## Calculated minimum direct gap and electron affinity of films with (001) faces

For 9 films with (001) faces, we worked out the minimum direct gap and electron affinity. The method was LAK, and the program was VASP 6.6.1. The table shows the values. The crystal structures were relaxed with PBE before these calculations.

\begin{tabular}{lrrrr}
\hline
crystal & crystal structure & film & minimum direct gap (eV) & electron affinity (eV) \\
\hline
Sc2AlN3(001) & Immm & 9.2 Å & 1.22 & 2.4 \\
Si(001) & diamond & 4.1 Å, H-capped & 3.01 & 3.2 \\
SrO(001) & rock salt & 13.0 Å & 2.74 & 1.1 \\
ScN(001) & rock salt & 11.3 Å & 0.59 & 3.2 \\
LuNbO4(001) & P2\_1 & 16.0 Å & 2.97 & 1.2 \\
GeO2(001) & P4\_12\_12 & 9.1 Å & 2.60 & 5.9 \\
ZnSn2O5(001) & Cmcm & 10.4 Å & 1.25 & 5.7 \\
TiO2(001) & C2/m & 6.3 Å & 3.34 & 4.2 \\
ZrSnO4(001) & I4\_1/amd & 3.4 Å & 0.93 & 5.6 \\
\hline
\end{tabular}

The electron affinity does not tell us much about the minimum direct gap in this table. There is no clear pattern. Of all the crystals, TiO2(001) has the largest minimum direct gap (3.34 eV). ScN(001) has the smallest minimum direct gap (0.59 eV).